**Crystals of space group Pm that contain phosphorus, with calculated band gaps**

For 7 crystals of space group Pm that contain phosphorus, the band gaps were calculated with PBE in GPAW and collected in the table below. The geometries used here came from an earlier relaxation with r2SCAN. Unlike the other columns, the mean atomic mass was derived from the formula rather than calculated.

| crystal | mean atomic mass (u) | band gap (eV) |
|---|---|---|
| Al2AsP | 40.0 | 1.38 |
| Al6Sb2AsP3 | 47.8 | 0.75 |
| Al2SbP | 51.7 | 0.72 |
| Al6SbAs2P3 | 43.9 | 0.69 |
| AlGaSbP | 62.4 | 0.38 |
| In4SbAsP2 | 89.7 | 0.00 |
| TaWMo2As2P2 | 96.1 | 0.00 |

Crystals with a higher mean atomic mass tended to have a smaller band gap. Not every crystal followed this tendency. Al6Sb2AsP3, with a mean atomic mass of 47.8 u, had a higher mean atomic mass than Al6SbAs2P3 (43.9 u), yet its band gap of 0.75 eV was larger than the 0.69 eV of Al6SbAs2P3.

Measured band gaps are usually larger than those obtained with PBE, and the values recorded here were read with this in mind. Whether every one of these crystals can be made was not shown by these calculations. Some of them exist only on paper.